**Effective hole mass, minimum direct gap and effective electron mass for a set of crystals of two elements**

The table below gives the calculated effective hole mass, minimum direct gap and effective electron mass of 6 crystals of two elements, obtained with SCAN in VASP. Before the calculations, the structures were relaxed using r2SCAN.

| crystal | hole mass (mₑ) | minimum direct gap (eV) | electron mass (mₑ) |
|---|---|---|---|
| TiO2 (C2/m) | 3.8 | 3.34 | 2.097 |
| TiO2 (Pbca) | 1.5 | 2.68 | 1.351 |
| Tl3Ru (P4_2/mnm) | 0.2 | 0.49 | 1.036 |
| Cs2Te3 (Cmc2_1) | 1.2 | 0.87 | 0.419 |
| Si9Ge (R3m) | 0.2 | 1.78 | 0.265 |
| Sb2O5 (P2_1/c) | 1.2 | 0.89 | 0.235 |

- Of the crystals listed, 3 contain oxygen. Their mean effective hole mass is 2.2 mₑ, compared with 0.5 mₑ for the rest.
- The minimum direct gap generally follows the effective hole mass: where one is larger, the other is usually larger.
- The tendency does not hold for Cs2Te3 against Si9Ge: the effective hole mass is larger for Cs2Te3 (1.2 mₑ against 0.2 mₑ), whereas its minimum direct gap is smaller (0.87 eV against 1.78 eV).